Crystals that contain sulfur: density and mean nearest-neighbour distance

The values of density and mean nearest-neighbour distance shown here for 16 crystals that contain sulfur were obtained from calculations with CHGNet 0.3.0, run in the chgnet package. The mean atomic mass in the table comes from the formula of each crystal rather than from the calculations.

| crystal | structure | mean atomic mass (u) | density (g/cm³) | mean nearest-neighbour distance (Å) |
|---|---|---|---|---|
| MgS | zinc blende | 28.18 | 2.03 | 2.465 |
| Na5MnSO2 | P4/mmm | 25.99 | 2.16 | 2.271 |
| Li2VCuS4 | P-42m | 32.08 | 2.28 | 2.260 |
| AlGaS3 | C2/m | 38.58 | 3.32 | 2.320 |
| MgCu2SnS4 | P-3m1 | 49.79 | 3.59 | 2.236 |
| VS2 | Pa-3 | 38.35 | 3.94 | 2.240 |
| MgCd5S6 | Cm | 64.89 | 4.20 | 2.532 |
| CdZnS2 | P-4m2 | 60.48 | 4.36 | 2.424 |
| Zn3SeS2 | Imm2 | 56.54 | 4.42 | 2.374 |
| In2S3 | R-3 | 65.16 | 4.55 | 2.609 |
| Zn2SeS | P-4m2 | 60.45 | 4.61 | 2.396 |
| Sn2SeS | R-3m | 87.11 | 5.48 | 2.955 |
| Sn4Se3S | Pm-3m | 92.98 | 5.69 | 3.005 |
| CdS | rock salt | 72.23 | 5.76 | 2.752 |
| Hf3TiS8 | I-42m | 69.98 | 5.86 | 2.467 |
| NbS | NiAs type | 62.48 | 6.56 | 2.554 |

The mean nearest-neighbour distance ranges from 2.236 Å for MgCu2SnS4 to 3.005 Å for Sn4Se3S. In most pairs of crystals, the one with the larger mean nearest-neighbour distance also has the higher mean atomic mass. The tendency does not hold for MgS and MgCu2SnS4. Although the mean nearest-neighbour distance of MgS is larger (2.465 Å compared with 2.236 Å), its mean atomic mass of 28.18 u is lower than the 49.79 u of MgCu2SnS4. MgS and Hf3TiS8 have nearly the same mean nearest-neighbour distance (2.465 Å and 2.467 Å), yet their mean atomic masses differ clearly: 28.18 u and 69.98 u.